Notes on point defects in crystals that contain nitrogen: density of states near the Fermi level and change in volume per atom

This table gives the density of states near the Fermi level and change in volume per atom of 8 point defects in crystals that contain nitrogen. The values are results of calculations with PBEsol in VASP.

```
crystal,crystal structure,defect,DOS within 0.4 eV of the Fermi level (states/eV per atom),change in volume (%)
ZrN,NiAs type,25% P,0.24,12.0
Hf2CN,R-3m,25% Sn,0.06,11.2
Zr6CN5,P-3m1,5% S,0.31,1.8
TaNbN2,P-6,16.7% C,0.13,1.0
MoN,P6_3mc,4.17% Sn,0.42,1.0
Ga2PN,P3m1,"Mg-doped, cell of 36 atoms",0.11,-0.2
HfN,rock salt,"Zn-doped, cell of 32 atoms",0.28,-0.5
YSc7N8,C2/m,12.5% O,0.11,-0.5
```

Among these crystals, the density of states near the Fermi level of MoN with 4.17% Sn is highest, namely 0.42 states/eV per atom. That of Hf2CN with 25% Sn is lowest, namely 0.06 states/eV per atom. Knowing the density of states near the Fermi level of a crystal in this table does not tell us much about its change in volume per atom.